The values of band gap, mean nearest-neighbour distance and density shown here for 15 crystals that contain aluminium were obtained from calculations with LAK, run in VASP.

\begin{tabular}{lrrrr}
\hline
crystal & structure & band gap (eV) & mean nearest-neighbour distance (Å) & density (g/cm³) \\
\hline
AlGa3Ir4 & Im-3m & 0.0 & 2.631 & 14.88 \\
Al3Pt2 & P-3m1 & 0.0 & 2.518 & 9.70 \\
AlCo & CsCl type & 0.0 & 2.466 & 6.18 \\
BaZrAl2O6 & P4/mmm & 2.1 & 2.012 & 5.87 \\
Al2Pd & P-62m & 0.0 & 2.629 & 5.79 \\
AlCu & R-3m & 0.0 & 2.621 & 5.47 \\
Al2In3BN6 & P3m1 & 1.2 & 1.899 & 5.42 \\
LaScAl2O6 & R32 & 4.3 & 1.975 & 5.29 \\
Li4AlGaRh2 & P-4m2 & 0.0 & 2.586 & 5.03 \\
AlCuTe2 & R3m & 0.0 & 2.612 & 4.95 \\
AlGa & CsCl type & 0.0 & 2.813 & 4.68 \\
AlGaAsN & P3m1 & 0.0 & 2.109 & 4.64 \\
YAl2Ge2 & P-3m1 & 0.0 & 2.644 & 4.51 \\
AlAs & Pa-3 & 1.0 & 2.417 & 3.87 \\
LiAlSi & half-Heusler & 0.7 & 2.562 & 1.99 \\
\hline
\end{tabular}

Of all the entries, AlGa reaches the largest mean nearest-neighbour distance and Al2In3BN6 the smallest, with 2.813 Å and 1.899 Å respectively. As a rule, though not without exceptions, the band gap is smaller for crystals whose mean nearest-neighbour distance is larger. A departure from this pattern is seen for LiAlSi and AlGaAsN. Their mean nearest-neighbour distances are 2.562 Å and 2.109 Å, so LiAlSi has the larger mean nearest-neighbour distance, but the band gaps are 0.7 eV and 0.0 eV, so the band gap of LiAlSi is larger.